Computed work function and surface energy of films that contain mercury

For 7 films that contain mercury, work function and surface energy were computed with PBEsol, using GPAW 26.7.0, and are collected below.

| crystal | crystal structure | film | work function (eV) | surface energy (J/m²) |
|---|---|---|---|---|
| LaHg2(11-20) | P6/mmm | 5.0 Å | 3.7 | 0.9 |
| HgS(10-10) | P6_3mc | 10.8 Å | 5.1 | 0.4 |
| Mg2Hg(100) | Pnma | 12.2 Å | 3.6 | 0.7 |
| HgP2(11-20) | P6_3/mmc | 6.6 Å | 4.9 | 0.7 |
| NaScCdHg(110) | P4mm | 7.4 Å | 3.3 | 0.8 |
| MgHgS2(110) | P4/mmm | 5.3 Å | 4.9 | 0.3 |
| CdNiHg2Pb2(11-20) | R-3m | 9.3 Å | 4.1 | 0.6 |

Of all entries, HgS(10-10) comes out with the largest work function (5.1 eV) and NaScCdHg(110) with the smallest work function (3.3 eV). Set side by side, work function and surface energy mostly run against each other, a larger work function going with a lower surface energy. Compared with CdNiHg2Pb2(11-20), HgP2(11-20) has a larger work function, 4.9 eV against 4.1 eV, and nevertheless a higher surface energy, 0.7 J/m² against 0.6 J/m².